**Crystals of four elements and their calculated elastic constant C44, Young's modulus, density and elastic constant C11**

The following table presents calculated values of the elastic constant C44, Young's modulus, density and elastic constant C11 for 8 crystals of four elements. The calculations were performed in MACE 0.3.16 with MACE-MPA-0.

```
crystal             C44 (GPa)  Young's modulus (GPa)  density (g/cm³)  C11 (GPa)
Rb4CoAuC4 (P-3m1)        6.26                   37.5             4.11         31
Mg2ZrHfO6 (P4/mmm)      30.22                  153.0             4.99        251
InB6Sb5P2 (R3m)          3.80                   41.0             5.40        132
BaCd2SbP (P3m1)         21.41                   54.0             5.75         74
Zn3CdTe2O2 (P-4m2)      11.14                   39.5             6.03         89
ZrNb2VN4 (P3m1)        136.69                  396.7             7.46        512
YNbNi2Sn2 (R3m)         61.57                  154.4             7.51        200
HfHgCO (P3m1)           20.87                   82.6            10.10        171
```

The highest elastic constant C11 in the table belongs to ZrNb2VN4, at 512 GPa, while the lowest is that of Rb4CoAuC4, at 31 GPa. Crystals with a higher Young's modulus tend to have a higher elastic constant C11 as well, although the relation is not strict. BaCd2SbP departs from this tendency: its Young's modulus is higher than that of InB6Sb5P2 (54.0 GPa against 41.0 GPa), yet its elastic constant C11 is lower (74 GPa against 132 GPa).